For 13 crystals of space group Pmm2, the table gives the shear modulus and Debye temperature as calculated with PET-OMAD-S in UPET.

```
crystal	shear modulus (GPa)	elastic Debye temperature (K)
GaBiSbP	14.00	162.02
HgSnTeS	17.47	170.13
BeCdTeSe	24.03	238.80
GePb6C5	42.36	257.69
AlGaSbAs	32.37	292.47
Ga4SbAs2P	35.66	303.94
AlGaSbN	33.42	317.80
TiTa2WSi4	53.99	319.85
AlGaSbP	33.85	322.33
VWGe2	72.79	355.06
TiNbCu6	60.96	382.26
CuRu3	118.79	450.83
Si11Ge	49.52	528.90
```

The shear modulus and the Debye temperature follow a common tendency, with a higher shear modulus generally going with a higher Debye temperature. GePb6C5 departs from this trend: its shear modulus is higher than that of AlGaSbN (42.36 GPa against 33.42 GPa), yet its Debye temperature is lower (257.69 K against 317.80 K). Another exception involves VWGe2 and Si11Ge. The shear modulus of VWGe2 is higher, at 72.79 GPa compared with 49.52 GPa, but its Debye temperature of 355.06 K is lower than the 528.90 K of Si11Ge.